For 8 crystals that contain aluminium, the table reports the minimum direct gap, volume per atom and density, computed at the PBEsol level in Quantum ESPRESSO.

| crystal | structure | minimum direct gap (eV) | volume per atom (Å³) | density (g/cm³) |
|---|---|---|---|---|
| Al4Sb3P | R3m | 0.3 | 26.8 | 3.9 |
| Al2GaSb2P | Imm2 | 0.5 | 25.8 | 4.3 |
| Al2In3N5 | Imm2 | 0.7 | 13.2 | 5.9 |
| Al5Sb3Te3 | Pmm2 | 0.8 | 30.3 | 4.4 |
| Ba2NbAlO6 | P4/mmm | 0.8 | 12.8 | 6.4 |
| AlAs | P4_2/mnm | 1.5 | 24.0 | 3.5 |
| La2ScAlO6 | I4/m | 3.5 | 11.9 | 6.2 |
| LaYAl2O6 | R32 | 4.6 | 10.5 | 6.0 |

- Of the crystals listed, Ba2NbAlO6 has the highest density (6.4 g/cm³) and AlAs the lowest (3.5 g/cm³).
- The volume per atom and the density broadly move in opposite directions: where the volume per atom is larger, the density is usually lower.
- The tendency does not hold for Al5Sb3Te3 and AlAs. Although the volume per atom of Al5Sb3Te3 is larger (30.3 Å³ compared with 24.0 Å³), its density, 4.4 g/cm³, is higher than that of AlAs, 3.5 g/cm³.
- Although Al5Sb3Te3 has the larger volume per atom, it is the denser of the two, because its atoms are heavier on average: 80 u against 51 u for AlAs.